In the following table I have gathered the electron affinity, band gap, energy above the bulk and ionisation energy of 10 sheets that contain fluorine, which were obtained from rev-vdW-DF2 calculations carried out in VASP.

```
crystal	form	electron affinity (eV)	band gap (eV)	energy above the bulk (J/m²)	ionisation energy (eV)
ZrSnF6	single layer	2.25	4.88	0.4	7.128
TlGeF3	single layer	2.10	4.34	0.2	6.441
BaSn2PbF8	single layer	1.95	4.26	0.3	6.212
BaSnF4	2 layers	2.26	3.51	0.2	5.771
SnF4	3 layers	7.58	3.31	0.4	10.888
TlF	3 layers	2.73	3.10	0.2	5.827
PbBrF	2 layers	4.49	2.74	0.4	7.230
WO2F2	3 layers	6.56	2.41	0.3	8.971
PbIF	single layer	4.42	2.26	0.3	6.676
SrBiS2F	single layer	4.51	0.88	0.6	5.392
```

The electron affinity ranges from 1.95 eV for BaSn2PbF8, which has the smallest electron affinity, up to 7.58 eV for SnF4, which has the largest electron affinity. Crystals with a larger band gap tend to have a smaller electron affinity, although this is a general tendency and not a strict rule. One exception can be seen when comparing SnF4 with PbIF. Although SnF4 has the larger band gap (3.31 eV against 2.26 eV), its electron affinity of 7.58 eV is larger than that of PbIF, which is 4.42 eV. Likewise, when ZrSnF6 is compared with BaSn2PbF8, the band gap is larger for ZrSnF6 (4.88 eV rather than 4.26 eV), and yet its electron affinity is larger (2.25 eV rather than 1.95 eV).